### Calculated net spin moments per atom of crystals of two elements

The table lists the net spin moments per atom of 12 crystals of two elements, which we calculate with LDA in VASP. The crystal structures stem from an earlier relaxation with r2SCAN. We take the mean atomic mass directly from the formula, not from the calculations.

```
crystal   structure  net moment per atom (μB)  mean atomic mass (u)
HfFe3          R-3m                       1.4                 86.51
Co7Ni2        P-31m                       1.4                 58.88
MnPd3    Cu3Au type                       1.1                 93.55
MnNi3    Cu3Au type                       1.1                 57.75
MnPt3    Cu3Au type                       1.0                160.04
MnAl      CsCl type                       0.9                 40.96
HfCo3          R-3m                       0.7                 88.82
V2O3           R-3c                       0.4                 29.98
GaFe      CsCl type                       0.3                 62.78
VO2        P4_2/mnm                       0.3                 27.65
InNi3      P6_3/mmc                       0.1                 72.72
Ni2Rh7        P-31m                       0.0                 93.08
```

We find no clear connection between the mean atomic mass and the net spin moment per atom here. The mean atomic mass barely separates MnPd3 (93.55 u) from Ni2Rh7 (93.08 u), while the net spin moment per atom does: 1.1 μB against 0.0 μB.